**Results for crystals that contain tungsten: density and Drude plasma energy**

Using GPAW, PBEsol calculations were carried out for 6 crystals that contain tungsten. The table holds their calculated density and Drude plasma energy.

| crystal | density (g/cm³) | Drude plasma energy (eV) |
|---|---|---|
| NbW2 (I4/mmm) | 15.7 | 7.135 |
| TiTaW2 (P4mm) | 15.3 | 6.713 |
| PtIrWMo (Pmm2) | 18.8 | 5.415 |
| RbW (CsCl type) | 9.4 | 4.521 |
| TiAlPtW (P4mm) | 12.5 | 4.365 |
| WSiGe2 (P-4m2) | 6.7 | 3.752 |

The density was highest for PtIrWMo, with 18.8 g/cm³, and lowest for WSiGe2, with 6.7 g/cm³. Where the density was higher, the Drude plasma energy was usually higher too. PtIrWMo and NbW2 went against this tendency. PtIrWMo had the higher density (18.8 g/cm³ against 15.7 g/cm³), yet its Drude plasma energy (5.415 eV) was lower than that of NbW2 (7.135 eV).